Given below are density and mean nearest-neighbour distance of 13 crystals of space group Amm2 that contain oxygen, as calculated with PET-OMat-S using UPET 0.3.1. The mean atomic mass is given by the chemical formula alone and was not calculated.

```
crystal     density (g/cm³)  mean atomic mass (u)  mean nearest-neighbour distance (Å)
CaTiO3                3.754                  27.2                                 1.97
MgGeO2                4.435                  32.2                                 2.00
MgZn2CdO4             4.900                  41.4                                 2.02
SrTiO3                4.932                  36.7                                 2.06
BaSrZr2O6             5.621                  50.3                                 2.24
BaTiO3                5.700                  46.6                                 2.07
Ba2ScNbO6             5.738                  50.9                                 2.16
KLaSn2O6              6.112                  51.1                                 2.21
InSb3Se2O4            6.727                  70.2                                 2.37
HfWO5                 7.199                  63.2                                 1.93
ZrTiPb2O6             7.524                  64.9                                 2.04
Hf4ZnCdO10            7.724                  65.7                                 2.04
ZrHf2GeO8             7.979                  54.1                                 1.96
```

A tendency is seen: as the mean atomic mass rises, the density mostly rises with it. Compare InSb3Se2O4 (mean atomic mass 70.2 u, density 6.727 g/cm³) with ZrHf2GeO8 (mean atomic mass 54.1 u, density 7.979 g/cm³). InSb3Se2O4 has the higher mean atomic mass, yet the lower density. Volume per atom: 17.3 Å³ for InSb3Se2O4, 11.3 Å³ for ZrHf2GeO8. This accounts for the lower density of InSb3Se2O4, even though its atoms are heavier, because density is mean atomic mass divided by volume per atom. Averaged over the 3 crystals that contain hafnium, the density is 7.634 g/cm³. Over the remaining crystals it is 5.544 g/cm³. Going down a group in the series CaTiO3 3.754 g/cm³, SrTiO3 4.932 g/cm³, BaTiO3 5.700 g/cm³, the density goes up at every step.